The table below lists minimum direct gap, surface energy and mean nearest-neighbour distance for 15 films that contain tellurium, calculated with PBEsol in the unnamed plane-wave code.

```
crystal           crystal structure    film  minimum direct gap (eV)  surface energy (J/m²)  mean nearest-neighbour distance (Å)
SrCaTe2(110)                 P4/mmm  12.9 Å                    1.647                  0.329                                3.173
ZnHgTeSe(11-20)                P3m1   8.5 Å                    1.224                  0.089                                2.524
Nb2Te3(010)                    C2/m   3.6 Å                    0.223                  0.829                                2.661
ZnInAsTe(11-20)                 R3m  10.7 Å                    0.803                  0.450                                2.517
MgZn2Te3(100)                  Imm2   8.7 Å                    2.074                  0.323                                2.617
Sr5TeSe4(100)                  I4/m   5.0 Å                    2.492                  0.533                                2.981
MgCdTe2(11-20)                 P3m1   9.1 Å                    2.066                  0.282                                2.749
MgTe(10-10)               NiAs type  10.9 Å                    1.627                  0.507                                2.911
BeTe(110)               zinc blende   9.9 Å                    2.171                  0.524                                2.389
ZnHg3Te2Se2(010)                 Cm   4.4 Å                    1.411                  0.165                                2.537
In4Te3O3(010)                    Cm   8.3 Å                    0.905                  0.351                                2.309
Sc2TeS2(010)                   Immm   7.6 Å                    1.217                  0.439                                2.558
Pb2Bi2Te5(010)                   Cm  12.7 Å                    0.897                  0.194                                2.986
TeO2(101)                  P4_12_12   4.1 Å                    2.169                  0.275                                1.912
RbTlTe(010)                    Pnma   5.1 Å                    1.517                  0.177                                3.193
```

Minimum direct gap is largest for Sr5TeSe4(100) (2.492 eV) and smallest for Nb2Te3(010) (0.223 eV). The data show no consistent pattern between surface energy and minimum direct gap.